PBE+U calculations performed in VASP provide the band gap on the k-point mesh and formation energy of the 13 crystals of space group Pm collected here. Gaps under 0.1 eV are given as zero.

```
crystal,gap on the k-point mesh (eV),formation energy (eV/atom)
Eu2Mn3Cu9As7,0.00,-0.294
LiMn4InO10,0.17,-1.644
V3MnAg2O10,0.00,-1.833
Ca2Mn2Bi6O13,1.69,-1.963
Fe3CoP4O16,1.25,-2.268
Mn3NiP4O16,0.00,-2.327
Mn3CoP4O16,0.84,-2.353
Ca3TbMn4O12,0.00,-2.662
CsLi3Fe4F12,3.65,-2.731
Ta3NbV4O20,2.12,-2.853
KNa3Mn4F12,3.81,-2.986
La3SmCr4O12,3.06,-3.188
Lu3ScV4O12,1.93,-3.292
```

A larger band gap on the k-point mesh is, for most entries, accompanied by a lower formation energy. One exception concerns Ca2Mn2Bi6O13 and Ca3TbMn4O12. The band gap on the k-point mesh is larger for Ca2Mn2Bi6O13 (1.69 eV) than for Ca3TbMn4O12 (0.00 eV), whereas the formation energy is higher for Ca2Mn2Bi6O13 (−1.963 eV/atom) than for Ca3TbMn4O12 (−2.662 eV/atom). The mean formation energy is −2.008 eV/atom for the 8 crystals that contain manganese and −2.866 eV/atom for all other crystals in the table.